### Mean nearest-neighbour distance, formation energy, maximum atomic spin moment and density in a set of crystals of space group Cm that contain ruthenium

In the following table I have gathered the mean nearest-neighbour distance, formation energy, maximum atomic spin moment and density of 13 crystals of space group Cm that contain ruthenium, which were obtained from PBEsol calculations carried out in VASP 6.6.1.

| crystal | mean nearest-neighbour distance (Å) | formation energy (eV/atom) | max. spin moment of an atom (μB) | density (g/cm³) |
|---|---|---|---|---|
| FeRuBi2O6 | 2.016 | -1.0802 | 3.35 | 8.83 |
| CoNiRu | 2.484 | 0.1477 | 1.38 | 10.56 |
| CoNiRu2 | 2.515 | 0.1333 | 0.90 | 11.18 |
| Ti2FeRuO6 | 1.862 | -1.9569 | 3.60 | 4.13 |
| CoRu | 2.498 | 0.1590 | 0.65 | 11.31 |
| NbV2RuO8 | 1.835 | -2.1625 | 0.71 | 4.90 |
| LaTi2RuO6 | 2.002 | -2.5095 | 2.56 | 6.10 |
| Fe2Co3Ni6Ru | 2.451 | 0.0528 | 1.96 | 9.59 |
| FeCo3Ni6Ru2 | 2.462 | 0.0808 | 2.24 | 9.89 |
| Co4Ni2Ru | 2.432 | 0.0845 | 1.58 | 9.94 |
| CoNi2RhRu | 2.497 | 0.0808 | 0.96 | 10.90 |
| Co2NiRu | 2.469 | 0.1310 | 1.27 | 10.37 |
| Co2NiRhRu | 2.489 | 0.0951 | 1.17 | 10.92 |

There is a tendency in the table for a higher density to go together with a larger mean nearest-neighbour distance, even if not every crystal fits it. CoRu does not follow this trend, however: its density is higher than that of CoNiRu2 (11.31 g/cm³ against 11.18 g/cm³), yet its mean nearest-neighbour distance, 2.498 Å, is smaller than the 2.515 Å of CoNiRu2.